Table of density of states near the Fermi level, mean nearest-neighbour distance and density, calculated with PBEsol in VASP, covering 13 crystals of three elements.

| crystal | structure | DOS within 0.2 eV of the Fermi level (states/eV per atom) | mean nearest-neighbour distance (Å) | density (g/cm³) |
|---|---|---|---|---|
| GeSn5C4 | P3m1 | 0.3 | 2.2259 | 6.5 |
| Ga5Sb3As2 | R3m | 0.0 | 2.5379 | 5.5 |
| TbZn2In | Heusler | 2.0 | 2.9255 | 8.7 |
| Al2CuAu | P2_1/m | 0.2 | 2.5006 | 8.5 |
| Gd2Pd2Pb | P4/mbm | 0.6 | 2.8584 | 11.0 |
| Al2CoNi | P4mm | 0.7 | 2.3903 | 5.9 |
| Zn2AlPd | F-43m | 0.2 | 2.6339 | 7.8 |
| BaHgAs | P6_3/mmc | 0.5 | 3.0633 | 7.9 |
| Cu2AuSn | Cmcm | 0.3 | 2.6848 | 11.9 |
| NbSi2C3 | I-4m2 | 0.4 | 1.9310 | 4.4 |
| TaGaP | P-62m | 0.5 | 2.5862 | 10.1 |
| ZnFeTe2 | P-3m1 | 0.3 | 2.6011 | 8.1 |
| GePbP2 | I-42d | 0.0 | 2.4712 | 6.2 |

In crystals whose mean nearest-neighbour distance is larger, the density is mostly higher. The trend fails for BaHgAs and TaGaP. Although the mean nearest-neighbour distance of BaHgAs is larger (3.0633 Å, against 2.5862 Å), its density is lower, at 7.9 g/cm³ against 10.1 g/cm³.